Notes on mean nearest-neighbour distance and minimum direct gap of crystals that contain zinc

For 13 crystals that contain zinc I calculated the mean nearest-neighbour distance and minimum direct gap with PBE+D3(BJ), using CP2K. The results are in the table. Unlike the other columns, the mean atomic mass follows directly from the formula.

```
crystal     structure  mean nearest-neighbour distance (Å)  minimum direct gap (eV)  mean atomic mass (u)
ZnPb3S4          R-3m                                2.820                     0.42                 101.9
Zn3HgSe4           Pm                                2.478                     0.43                  89.1
ZnSe           P6_422                                2.491                     0.68                  72.2
ZnCd2Se3        I-4m2                                2.567                     0.68                  87.9
ZnO          P4_2/mnm                                1.960                     0.79                  40.7
Zn5TeSe4        I-4m2                                2.484                     1.02                  77.0
Zn5TeSe2S2      I-4m2                                2.426                     1.08                  67.7
MgZn3Te4         Amm2                                2.660                     1.27                  91.4
SrZnAsI          Pmm2                                2.737                     1.46                  88.7
Zn2SeS           P3m1                                2.362                     1.46                  60.4
Zn2CdS3         I-4m2                                2.375                     1.60                  56.6
ZnS            P6_422                                2.367                     1.75                  48.7
ZnAlInO4          R3m                                1.956                     1.80                  38.7
```

As a rule in this table, a larger mean nearest-neighbour distance goes together with a higher mean atomic mass. I note ZnSe against Zn3HgSe4 as an exception: the mean nearest-neighbour distance is 2.491 Å vs. 2.478 Å, so the mean nearest-neighbour distance of ZnSe is larger, while its mean atomic mass, 72.2 u, is lower than the 89.1 u I get for Zn3HgSe4. Of all entries, ZnPb3S4 comes out with the largest mean nearest-neighbour distance (2.820 Å). The smallest mean nearest-neighbour distance is that of ZnAlInO4, at 1.956 Å.